Values of electron affinity and minimum direct gap calculated for films with (010) faces

The electron affinity and minimum direct gap reported here for 6 films with (010) faces are calculated values. They were obtained with PySCF 2.15.1, using PW91. Structural relaxation was carried out with PBEsol before the calculations reported here.

| crystal | crystal structure | film | electron affinity (eV) | minimum direct gap (eV) |
|---|---|---|---|---|
| TiGeO4(010) | Cmmm | 9.6 Å | 6.795 | 0.7 |
| Al3AsP2(010) | Imm2 | 11.7 Å | 4.465 | 1.7 |
| GeSnTeSe(010) | R3m | 4.2 Å | 3.969 | 0.9 |
| InTe(010) | C2/m | 8.8 Å | 4.065 | 0.7 |
| AlIn2SbP2(010) | Imm2 | 4.2 Å | 3.697 | 0.9 |
| Al6Sb3As2P(010) | Cm | 18.7 Å | 4.271 | 1.0 |

The 3 crystals that contain phosphorus have a mean minimum direct gap of 1.2 eV, whereas the mean for the remaining crystals is 0.8 eV. A systematic dependence of the minimum direct gap on the electron affinity cannot be identified from these data.